Effective electron mass and refractive index of crystals that contain magnesium

Each of the 11 crystals that contain magnesium in this table has its effective electron mass and refractive index from a PBEsol calculation run in VASP.

| crystal | structure | electron mass (mₑ) | long-wavelength refractive index |
|---|---|---|---|
| Mg4TeS3 | Pm-3m | 0.293 | 2.5 |
| CaMg2Sb2 | P-3m1 | 0.293 | 3.3 |
| LiMg2AlSe4 | I-42m | 0.209 | 2.2 |
| Mg2As2O7 | C2/m | 0.398 | 1.8 |
| Mg3ZnF8 | Immm | 0.538 | 1.5 |
| CaMg2P2O8 | R3m | 0.438 | 1.8 |
| CaMgC4 | Cmmm | 0.463 | 2.0 |
| Mg4H5F3 | Imm2 | 0.512 | 1.7 |
| MgF2 | P3_121 | 0.693 | 1.2 |
| KLiMgTe2 | I-4m2 | 0.205 | 2.3 |
| MgIn2S4 | spinel | 0.380 | 2.5 |

A higher refractive index generally goes with a smaller effective electron mass here, although individual crystals may not follow it. One pair that goes against it is CaMg2Sb2 and KLiMgTe2. Although CaMg2Sb2 has the higher refractive index, 3.3 compared with 2.3, its effective electron mass of 0.293 mₑ is larger than the 0.205 mₑ of KLiMgTe2.